## Crystals of space group P-4m2: band gap, Debye temperature and maximum zone-centre phonon frequency without LO shift

Calculations with PBE, run in SIESTA 5.4.2, provide the band gap, Debye temperature and maximum zone-centre phonon frequency without LO shift of the 8 crystals of space group P-4m2 listed below.

| crystal | band gap (eV) | elastic Debye temperature (K) | max. phonon at Γ, no LO shift (cm⁻¹) |
|---|---|---|---|
| GaAlN2 | 2.71 | 713 | 675.12 |
| Cd2SeS | 0.81 | 191 | 241.29 |
| HgZnTe2 | 0.34 | 185 | 170.55 |
| CdHgS2 | 0.34 | 187 | 270.68 |
| CdPbAs2 | 0.00 | 171 | 193.16 |
| CdCoO2 | 0.00 | 218 | 433.46 |
| CdCuO2 | 0.00 | 326 | 540.74 |
| Al2PN | 0.00 | 639 | 521.15 |

A higher maximum zone-centre phonon frequency without LO shift is usually accompanied by a higher Debye temperature in this table. Not every pair follows the trend. CdHgS2, whose maximum zone-centre phonon frequency without LO shift is higher than that of Cd2SeS (270.68 cm⁻¹ versus 241.29 cm⁻¹), has a Debye temperature of 187 K, which is lower than the 191 K found for Cd2SeS. Of all the entries, GaAlN2 shows the highest Debye temperature (713 K) and CdPbAs2 the lowest (171 K). Splitting the table into the 5 crystals that contain cadmium and the remainder gives mean Debye temperatures of 219 K and 512 K, respectively.